**Table of shear modulus, mean nearest-neighbour distance and Poisson's ratio for crystals of space group P4/mmm**

The table lists shear modulus, mean nearest-neighbour distance and Poisson's ratio for 9 crystals of space group P4/mmm, calculated with rev-vdW-DF2 in CP2K.

```
crystal    shear modulus (GPa)  mean nearest-neighbour distance (Å)  Poisson's ratio
K3BaSe2Cl                   11                                 3.22             0.27
Ag3Au                       31                                 2.90             0.37
LaSnPb2                     20                                 3.50             0.32
Ge2TeSe                     40                                 2.94             0.20
AgPt                        45                                 2.78             0.38
Na2HF                       27                                 2.32             0.20
HfTaGe2                     61                                 2.67             0.30
K3BaSe2I                    10                                 3.36             0.28
K3BaSe2Br                   11                                 3.28             0.27
```

The highest shear modulus in the table belongs to HfTaGe2 (61 GPa), the lowest to K3BaSe2I (10 GPa). Shear modulus and mean nearest-neighbour distance tend to move in opposite directions in this table.

Compare Ge2TeSe (shear modulus 40 GPa, mean nearest-neighbour distance 2.94 Å) with Na2HF (shear modulus 27 GPa, mean nearest-neighbour distance 2.32 Å). Here the crystal with the higher shear modulus has the larger mean nearest-neighbour distance. Averaged over the 3 crystals that contain barium, the shear modulus is 11 GPa. Averaged over the rest, it is 37 GPa.